On the volume per atom and density of crystals of space group P6/mmm that contain manganese

We calculated the volume per atom and density of 9 crystals of space group P6/mmm that contain manganese with PBE, using the unnamed plane-wave code, and the results are given below. Unlike the other columns, the mean atomic mass was fixed by the formula alone.

| crystal | volume per atom (Å³) | mean atomic mass (u) | density (g/cm³) |
|---|---|---|---|
| MnWB4 | 8.25 | 47.0 | 9.46 |
| Mn | 10.78 | 54.9 | 8.46 |
| TaMn2N3 | 13.00 | 55.5 | 7.09 |
| MnIn3 | 24.95 | 99.8 | 6.64 |
| NbMnN2 | 14.81 | 44.0 | 4.93 |
| MnSi4 | 14.83 | 33.5 | 3.75 |
| MnAl5 | 14.73 | 31.6 | 3.57 |
| Mn2RuSe4 | 36.28 | 75.3 | 3.44 |
| NaMn | 30.12 | 39.0 | 2.15 |

Of all entries, the density was highest for MnWB4 (9.46 g/cm³) and lowest for NaMn (2.15 g/cm³). On the whole, the volume per atom fell as the density rose, though not in every case.

MnIn3 and MnAl5 went against this. MnIn3 had the higher density, 6.64 g/cm³ against 3.57 g/cm³, but its volume per atom, 24.95 Å³, was larger than the 14.73 Å³ of MnAl5. MnIn3 was denser than MnAl5 although it had the larger volume per atom, because its atoms were heavier on average (99.8 u against 31.6 u). PBE usually gives volumes slightly larger than measured, and so densities slightly too low.